### Lattice parameter a and density in a set of crystals of space group P4/mmm that contain sulfur

This section reports calculated lattice parameter a and density for 10 crystals of space group P4/mmm that contain sulfur. All values come from PBEsol calculations carried out in GPAW.

| crystal | a (Å) | density (g/cm³) |
|---|---|---|
| HfGeSO2 | 4.01 | 6.327 |
| Na4OsSN2 | 3.85 | 4.401 |
| HfPbSO2 | 4.10 | 8.678 |
| Ba3Fe2SO5 | 3.93 | 5.970 |
| ZnHgSeS | 3.79 | 7.995 |
| Ca2SeS | 4.08 | 3.315 |
| GeSnS2 | 3.92 | 4.966 |
| Ba2SeS | 4.57 | 4.748 |
| HfSnSO2 | 4.08 | 7.052 |
| CaHfSO2 | 4.06 | 5.588 |

The lattice parameter a ranges from 3.79 Å for ZnHgSeS up to 4.57 Å for Ba2SeS. Within this set, knowing the density of a crystal says little about its lattice parameter a. Along the series HfGeSO2 4.01 Å, HfSnSO2 4.08 Å, HfPbSO2 4.10 Å, in which a single element is replaced by the one below it in the same group, the lattice parameter a rises at every step.